Here we have 6 crystals that contain hafnium, and for each one the table lists the minimum direct gap, formation energy and volume per atom, which we calculated with PBE in CP2K 2026.2.

```
crystal             minimum direct gap (eV)  formation energy (eV/atom)  volume per atom (Å³)
CaLa2HfO6 (P2_1/c)                      4.9                       -3.40                14.729
HfWO5 (Pmn2_1)                          1.1                       -2.71                14.310
Sr2HfTiO6 (P4mm)                        2.6                       -3.29                13.305
ZrHfO4 (Pnc2)                           4.4                       -3.50                12.488
Zr3HfO8 (I-42m)                         4.2                       -3.45                11.414
HfTiO4 (R-3m)                           1.8                       -3.13                10.124
```

A crystal with a higher formation energy here usually has a smaller minimum direct gap, though it isn't a strict rule. Not every crystal fits, though. CaLa2HfO6 has a formation energy of -3.40 eV/atom against -3.50 eV/atom for ZrHfO4, but its minimum direct gap, at 4.9 eV, is larger than the 4.4 eV of ZrHfO4. The formation energy spans from -3.50 eV/atom for ZrHfO4 up to -2.71 eV/atom for HfWO5.